For 6 films with (100) faces, the surface energy and work function were calculated with PBEsol, using PySCF. The values are given in the table below.

| crystal | crystal structure | film | surface energy (J/m²) | work function (eV) |
|---|---|---|---|---|
| Pt2Si(100) | I4/mmm | 9.8 Å | 2.0 | 5.43 |
| Pt2SiGe(100) | Pmn2_1 | 7.2 Å | 1.6 | 4.82 |
| Al5SbAs4(100) | I-4m2 | 6.1 Å | 0.8 | 4.79 |
| PdPtSiGe(100) | Pmn2_1 | 7.2 Å | 1.6 | 4.67 |
| RuPb2(100) | rutile | 10.1 Å | 1.1 | 3.97 |
| NbP2(100) | C2/m | 7.7 Å | 2.4 | 3.96 |

The surface energy ranges from 0.8 J/m² for Al5SbAs4(100) to 2.4 J/m² for NbP2(100). Within this table, the work function gives no clear indication of the surface energy. For Pt2SiGe(100) and Al5SbAs4(100), the work function is almost equal (4.82 eV and 4.79 eV), while the surface energy is clearly not (1.6 J/m² and 0.8 J/m²).